For 16 point defects in crystals that contain nitrogen, we calculated the distance to the site's neighbours and change in volume per atom with PET-OMAD-S, running UPET. Here is what came out.

| crystal | crystal structure | defect | mean distance to neighbours (Å) | change in volume (%) |
|---|---|---|---|---|
| NbNO | P2_1/c | 25% P | 2.268 | 12.304 |
| Ga3AsN2 | P3m1 | Si-doped, cell of 24 atoms | 2.281 | 5.279 |
| Hf3Ti2MoN6 | Pm | 8.33% Cl | 2.475 | 4.851 |
| ZrTi2N3 | Immm | Bi-doped, cell of 30 atoms | 2.357 | 4.576 |
| Ti2AlN | P6_3/mmc | S-doped, cell of 32 atoms | 2.231 | 3.196 |
| Hf2TiNb3N6 | P3m1 | Se-doped, cell of 48 atoms | 2.420 | 3.072 |
| GaIn3N4 | P-43m | Cd-doped, cell of 32 atoms | 2.237 | 2.163 |
| Sc5InN6 | P2/m | C-doped, cell of 24 atoms | 2.253 | 1.070 |
| TiN | rock salt | 6.25% Sc | 2.141 | 0.950 |
| TaMoN2 | Pmm2 | 12.5% O | 2.236 | 0.745 |
| HfN | rock salt | C-doped, cell of 32 atoms | 2.227 | 0.469 |
| NbMoN2 | P6_3/mmc | O-doped, cell of 32 atoms | 2.227 | 0.170 |
| ZrHfTaN3 | P3m1 | 3.7% O | 2.350 | 0.124 |
| Hf2Ti3N5 | I4/mmm | 10% O | 2.178 | 0.064 |
| ScAlGaN3 | P3m1 | Mg-doped, cell of 24 atoms | 2.186 | -1.039 |
| Al2GaInN4 | R3m | Zn-doped, cell of 32 atoms | 1.994 | -1.937 |

Of the crystals in the table, Hf3Ti2MoN6 with 8.33% Cl has the largest distance to the site's neighbours, at 2.475 Å, and Zn-doped Al2GaInN4 the smallest, at 1.994 Å. On the whole, the distance to the site's neighbours follows the change in volume per atom upward, although some crystals may not fit the trend.

Compare S-doped Ti2AlN with ZrHfTaN3 with 3.7% O. The change in volume per atom is larger for S-doped Ti2AlN (3.196 % against 0.124 %), but the distance to the site's neighbours of S-doped Ti2AlN is smaller (2.231 Å against 2.350 Å). The same happens with NbNO with 25% P and Se-doped Hf2TiNb3N6. At 12.304 %, NbNO with 25% P has the larger change in volume per atom (3.072 % for Se-doped Hf2TiNb3N6), and still its distance to the site's neighbours of 2.268 Å is smaller than the 2.420 Å found for Se-doped Hf2TiNb3N6. The mean distance to the site's neighbours is 2.137 Å among the 3 crystals that contain aluminium and 2.281 Å among those that don't.